Calculated formation energy and volume per atom for crystals that contain titanium

In this section we compare 8 crystals that contain titanium. With PET-MAD-S 1.6 in UPET, we calculate their formation energy and volume per atom, which the table lists. We do not calculate the mean atomic mass. We take it from the formula of each crystal.

| crystal | structure | formation energy (eV/atom) | volume per atom (Å³) | mean atomic mass (u) |
|---|---|---|---|---|
| TiVC2 | Pmmm | -0.03 | 10.188 | 31 |
| TiNb2N3 | I4/mmm | -1.44 | 10.386 | 46 |
| Ti2C | Fd-3m | -0.80 | 13.285 | 36 |
| TiS | NiAs type | -1.62 | 14.912 | 40 |
| Ti3Si2 | P4/mbm | -0.82 | 15.228 | 40 |
| HfTi3 | Pmmm | 0.10 | 18.859 | 81 |
| Zr2HfTiS8 | C222 | -1.62 | 22.887 | 55 |
| Ti2P4Te | P-6m2 | -0.01 | 24.476 | 50 |

The volume per atom ranges from 10.188 Å³ for TiVC2 up to 24.476 Å³ for Ti2P4Te. Crystals with a larger volume per atom tend to have a higher mean atomic mass as well. Compared with HfTi3, Ti2P4Te goes against the trend. It has a larger volume per atom, 24.476 Å³ instead of 18.859 Å³, and still its mean atomic mass of 50 u is lower than the 81 u of HfTi3.